In this section we look at 12 point defects in crystals that contain yttrium, whose outward shift of the neighbours, maximum shift of a host atom and gap between filled and empty levels were calculated with PBEsol in VASP 6.6.1 and are given in the table below.

| crystal | crystal structure | defect | mean outward shift of neighbours (Å) | max. shift of a host atom (Å) | gap between filled and empty levels (eV) |
|---|---|---|---|---|---|
| LaYAl2O6 | R32 | Al-on-La antisite, cell of 40 atoms | −0.487 | 0.487 | 4.2 |
| YAlO3 | R32 | Y-on-Al antisite, cell of 40 atoms | 0.204 | 0.332 | 4.2 |
| LaYO3 | P3m1 | Y-on-La antisite, +2% biaxial strain in the (0001) plane, cell of 30 atoms | −0.121 | 0.248 | 3.8 |
| Y2HfTiO7 | Cm | O vacancy (site 2 of 5), cell of 32 atoms | 0.040 | 0.181 | 1.3 |
| YScAlInN4 | P2/m | Sc-on-Al antisite, cell of 32 atoms | 0.067 | 0.091 | 1.1 |
| Y3Sc2InN6 | Pm | Sc-on-Y antisite (site 3 of 3), cell of 24 atoms | −0.058 | 0.072 | 0.5 |
| KYSO | Pmm2 | K vacancy, cell of 31 atoms | 0.001 | 0.561 | 0.4 |
| YPtSb | half-Heusler | Sb-on-Y antisite, cell of 24 atoms | −0.022 | 0.042 | 0.3 |
| YNbO4 | P2_1 | O vacancy (site 4 of 4), cell of 23 atoms | 0.022 | 0.091 | 0.2 |
| YScN2 | P4/mmm | N vacancy (next to 4 Sc and 2 Y), cell of 31 atoms | 0.094 | 0.142 | 0.0 |
| Y2GaN3 | P3m1 | Y vacancy (site 1 of 4), cell of 35 atoms | 0.427 | 0.990 | 0.0 |
| YSc2In2N5 | Cm | N vacancy (next to 3 In and 3 Sc), cell of 29 atoms | 0.051 | 0.161 | 0.0 |

The maximum shift of a host atom ranges from 0.042 Å for the Sb-on-Y antisite in YPtSb up to 0.990 Å for the Y vacancy in Y2GaN3. The maximum shift of a host atom does not appear to follow the gap between filled and empty levels in any clear way across this table. Averaging over the 4 crystals that contain scandium, we obtain a maximum shift of a host atom of 0.116 Å, whereas the rest of the table gives 0.366 Å.